**Computed formation energy, mean nearest-neighbour distance and density of crystals that contain cobalt**

This entry collects the formation energy, mean nearest-neighbour distance and density of 9 crystals that contain cobalt. All values come from PBE calculations run in VASP.

```
crystal     structure  formation energy (eV/atom)  mean nearest-neighbour distance (Å)  density (g/cm³)
Co3Tc            Imm2                       0.083                                2.489            9.893
Co3Rh2Ru         P3m1                       0.076                                2.529           10.605
CoPd3Te2S2       P3m1                      -0.167                                2.581            7.875
CoNi2WSi8        P2/m                      -0.185                                2.346            5.730
CoPd3Si8         Cmmm                      -0.266                                2.396            5.438
CoNi2RuB4          Pm                      -0.293                                1.974            7.857
AlCo4CuSe8      F-43m                      -0.377                                2.396            6.108
Co2Si        P6_3/mmc                      -0.379                                2.312            7.571
Co4NiSi10        I4/m                      -0.466                                2.317            4.947
```

At 0.083 eV/atom, the formation energy of Co3Tc is the highest listed, whereas that of Co4NiSi10, at -0.466 eV/atom, is the lowest. There is a broad tendency for the mean nearest-neighbour distance to follow the formation energy, so that a higher formation energy mostly comes with a larger mean nearest-neighbour distance.

Among the crystals that break the pattern are Co3Tc and CoPd3Te2S2, where a higher formation energy for Co3Tc (0.083 eV/atom against -0.167 eV/atom) goes with a smaller mean nearest-neighbour distance (2.489 Å against 2.581 Å). CoNi2RuB4 is also an exception when set beside Co4NiSi10, because its formation energy of -0.293 eV/atom is higher than the -0.466 eV/atom of Co4NiSi10 while its mean nearest-neighbour distance of 1.974 Å is smaller than the 2.317 Å of Co4NiSi10. Taking only the 4 crystals that contain silicon, the formation energy averages -0.324 eV/atom, whereas the others average -0.136 eV/atom.